Each row of the table belongs to one of 8 crystals of space group P-3m1 and gives minimum direct gap and refractive index, calculated with PBE in VASP 6.6.1.

```
crystal    minimum direct gap (eV)  long-wavelength refractive index
CsCu3O2                      1.470                               2.1
CaMg2As2                     1.541                               3.0
AlGaAg2O4                    2.084                               2.4
CsLi3O2                      2.131                               1.6
ScAl2InO6                    2.974                               2.0
Y2SO2                        3.352                               2.3
Rb2ZrF6                      6.880                               1.5
LuF3                         7.675                               1.5
```

- Looking at the minimum direct gap alone, the range runs from 1.470 eV for CsCu3O2 to 7.675 eV for LuF3.
- On the whole, the crystals with a higher refractive index are those with a smaller minimum direct gap, with some exceptions.
- Against the trend, the minimum direct gap of AlGaAg2O4 (2.084 eV) is larger than that of CsCu3O2 (1.470 eV), even though the refractive index of AlGaAg2O4 is higher, 2.4 against 2.1.
- Taking the 5 crystals that contain oxygen as one group, their mean minimum direct gap is 2.402 eV, against 5.365 eV for the rest.